### Crystals of space group Pm-3m that contain tellurium: shear modulus, elastic constant C12 and density

The unnamed code was used with PBE for all entries. The table holds shear modulus, elastic constant C12 and density. It covers 6 crystals of space group Pm-3m that contain tellurium.

| crystal | shear modulus (GPa) | C12 (GPa) | density (g/cm³) |
|---|---|---|---|
| MnSn3Te4 | 26.3 | 8 | 6.175 |
| ZnSn3Te4 | 24.8 | 8 | 6.284 |
| CdSn3Te4 | 23.4 | 10 | 6.396 |
| SrSn3Te4 | 22.4 | 7 | 5.771 |
| Li3TlTe3 | 9.7 | 14 | 4.616 |
| Na3TlTe3 | 5.5 | 10 | 4.333 |

The density tends to follow the shear modulus. Crystals whose shear modulus is higher mostly have a density that is higher. Not every pair fits. MnSn3Te4 has the higher shear modulus, 26.3 GPa compared with 23.4 GPa for CdSn3Te4. Its density, 6.175 g/cm³, is lower than the 6.396 g/cm³ of CdSn3Te4. CdSn3Te4 has the highest density in the table, at 6.396 g/cm³. Na3TlTe3 has the lowest, at 4.333 g/cm³. Volumes from PBE tend to be a little too large. Densities are then a little too low.